This entry records formation energy and mean nearest-neighbour distance for 16 crystals that contain nitrogen. None of the values are measured: each comes from a SevenNet-l3i5 calculation in SevenNet 0.13.0.

\begin{tabular}{lrr}
\hline
crystal & formation energy (eV/atom) & mean nearest-neighbour distance (Å) \\
\hline
AlGaInN3 (I4mm) & -0.2336 & 2.03 \\
TaNb2N3 (P-6m2) & -1.0895 & 2.22 \\
Sc3In5N8 (P-42m) & -0.5704 & 2.13 \\
Ti3GaN4 (P3m1) & -1.1715 & 1.97 \\
Ho3ScN4 (Pm-3m) & -1.7744 & 2.40 \\
Co3N (P6\_322) & 0.0140 & 1.87 \\
HfN (zinc blende) & -1.5190 & 2.13 \\
HfCrN2 (P-3m1) & -0.7776 & 2.17 \\
YSc2AlN4 (R3m) & -1.6041 & 2.22 \\
Ta3CN2 (Cm) & -0.8572 & 2.23 \\
HfGe2N4 (R3m) & -0.4238 & 2.00 \\
HfV2N3 (P-3m1) & -1.3180 & 2.10 \\
In4As3N (P-43m) & -0.0413 & 2.42 \\
HfWCN (P3m1) & -0.7009 & 2.20 \\
TiV2MoN4 (P3m1) & -1.0247 & 2.10 \\
HfSi2N4 (Cc) & -1.1450 & 1.77 \\
\hline
\end{tabular}

For formation energy, the extremes are Co3N at 0.0140 eV/atom and Ho3ScN4 at -1.7744 eV/atom, the former being the highest and the latter the lowest in the set. No obvious pattern links the formation energy of these crystals to their mean nearest-neighbour distance. Mean formation energy: -0.2818 eV/atom for the 3 crystals that contain indium, -1.0301 eV/atom for all the others.